The table lists the maximum atomic spin moment, density of states near the Fermi level and surface energy of 11 films with (001) faces, which we calculate with PBEsol in Quantum ESPRESSO 7.5.

```
crystal	crystal structure	film	max. spin moment of an atom (μB)	DOS within 0.2 eV of the Fermi level (states/eV per atom)	surface energy (J/m²)
NiCu(001)	C2/m	8.5 Å	0.4	1.211	2.203
MnCoSi(001)	Pnma	13.6 Å	3.3	0.813	2.687
Ti2CrN3(001)	Immm	4.4 Å	1.7	0.688	3.023
Nb2CrCN2(001)	Immm	18.4 Å	1.9	0.481	2.016
LiFeO2(001)	I4_1/amd	6.1 Å	3.3	0.372	0.673
CoRuSi2(001)	P2_1	4.6 Å	0.0	0.740	2.197
Mn2Fe3(001)	C2/m	13.3 Å	3.3	1.171	3.019
Co(001)	fcc	10.4 Å	1.9	1.122	2.961
FeCo2(001)	I4/mmm	5.3 Å	2.5	1.292	3.037
Fe3Co2(001)	I4/mmm	21.1 Å	2.9	0.823	2.964
MnAlGe(001)	P4/nmm	17.5 Å	2.1	0.529	1.470
```

Mn2Fe3(001) and Co(001) have nearly the same surface energy (3.019 J/m² and 2.961 J/m²), but clearly different values of the maximum atomic spin moment (3.3 μB and 1.9 μB). The maximum atomic spin moment does not follow the surface energy in any clear way across these crystals. Grouping the 4 crystals that contain iron gives a mean maximum atomic spin moment of 3.0 μB. Outside this group the mean is 1.6 μB.